Maximum zone-centre phonon frequency without LO shift, transverse speed of sound and shear modulus of crystals that contain indium

The table below gathers 10 crystals that contain indium and gives their maximum zone-centre phonon frequency without LO shift, transverse speed of sound and shear modulus, all calculated with PET-OMAD-S in UPET.

| crystal | structure | max. phonon at Γ, no LO shift (cm⁻¹) | transverse speed of sound (km/s) | shear modulus (GPa) |
|---|---|---|---|---|
| In7Sb4As3 | Cm | 205.83 | 1.90 | 20.39 |
| GaInSbP | Pmm2 | 297.34 | 2.20 | 25.33 |
| Ga2In2SbAs3 | Cm | 245.36 | 2.17 | 26.07 |
| AlIn5As6 | Cm | 322.02 | 2.21 | 26.14 |
| In7As2P5 | C2 | 331.21 | 2.43 | 29.69 |
| InAg3Au | R3m | 172.45 | 1.60 | 30.23 |
| AlGa2In3P6 | C222 | 408.23 | 2.85 | 34.37 |
| InBSbN | P3m1 | 844.35 | 2.56 | 41.71 |
| AlIn7N8 | Pm | 661.49 | 2.89 | 54.96 |
| Al3Ga3InN7 | Cm | 745.54 | 4.23 | 92.98 |

In most cases, the crystals with the higher transverse speed of sound are also the ones with the higher shear modulus. GaInSbP and InAg3Au go against the tendency: GaInSbP has the higher transverse speed of sound of the two (2.20 km/s against 1.60 km/s), while its shear modulus is lower (25.33 GPa against 30.23 GPa). Taken as a group, the 3 crystals that contain nitrogen reach an average shear modulus of 63.22 GPa, whereas the rest average 27.46 GPa.